Lattice parameter a and density of crystals of space group P6_3/mmc that contain sulfur

Here are 7 crystals of space group P6_3/mmc that contain sulfur together with their lattice parameter a and density. These values are calculated, not measured: the method is AM05, and the program is SIESTA 5.4.2. The mean atomic mass is not a result of the calculations. It follows directly from the chemical formula.

```json
[
  {"crystal": "Hf2S", "a (Å)": 3.341, "mean atomic mass (u)": 129.7, "density (g/cm³)": 11.44},
  {"crystal": "TaPbS2", "a (Å)": 3.325, "mean atomic mass (u)": 113.1, "density (g/cm³)": 8.79},
  {"crystal": "PbSbS2", "a (Å)": 3.748, "mean atomic mass (u)": 98.3, "density (g/cm³)": 5.92},
  {"crystal": "NbPbS2", "a (Å)": 3.341, "mean atomic mass (u)": 91.1, "density (g/cm³)": 7.03},
  {"crystal": "VPbS2", "a (Å)": 3.240, "mean atomic mass (u)": 80.6, "density (g/cm³)": 6.78},
  {"crystal": "Zr2S", "a (Å)": 3.398, "mean atomic mass (u)": 71.5, "density (g/cm³)": 6.01},
  {"crystal": "Ti2S", "a (Å)": 3.157, "mean atomic mass (u)": 42.6, "density (g/cm³)": 4.54}
]
```

There is a clear tendency here: where the density is higher, the mean atomic mass is usually higher too. A departure from this is found for VPbS2 and PbSbS2. Although the density of VPbS2 is higher (6.78 g/cm³ versus 5.92 g/cm³), its mean atomic mass is lower (80.6 u versus 98.3 u). Density is mean atomic mass over volume per atom. The atoms of PbSbS2 are heavier, but they also take up more room (27.58 Å³ against 19.74 Å³ for VPbS2), and that makes PbSbS2 the less dense one. The density ranges from 4.54 g/cm³ for Ti2S up to 11.44 g/cm³ for Hf2S.